**Calculated density and lattice parameter a for crystals of space group P4/nmm that contain fluorine**

The table lists the density and lattice parameter a of 9 crystals of space group P4/nmm that contain fluorine, calculated with PET-OMat-S in UPET. The mean atomic mass requires no calculation, since it is fixed by the chemical formula.

| crystal | mean atomic mass (u) | density (g/cm³) | a (Å) |
|---|---|---|---|
| SrBrF | 62.2 | 4.546 | 4.256 |
| CaFeAsF | 47.5 | 4.946 | 3.920 |
| SrZnPF | 50.7 | 4.523 | 4.056 |
| SrAgOF | 57.6 | 5.983 | 3.834 |
| SmCoAsF | 75.8 | 8.028 | 3.853 |
| CaFePF | 36.5 | 4.058 | 3.832 |
| YOF | 41.3 | 5.028 | 3.856 |
| SmCoSbF | 87.5 | 8.158 | 4.079 |
| BaCdSbF | 97.6 | 6.054 | 4.658 |

Among the entries, the largest lattice parameter a belongs to BaCdSbF, at 4.658 Å, and the smallest to CaFePF, at 3.832 Å. For the majority of entries, a higher mean atomic mass is accompanied by a larger lattice parameter a. SmCoAsF and SrZnPF run counter to this trend. The mean atomic mass is 75.8 u for SmCoAsF and 50.7 u for SrZnPF, whereas the lattice parameter a is 3.853 Å and 4.056 Å, so that the lattice parameter a of SmCoAsF is smaller despite its higher mean atomic mass.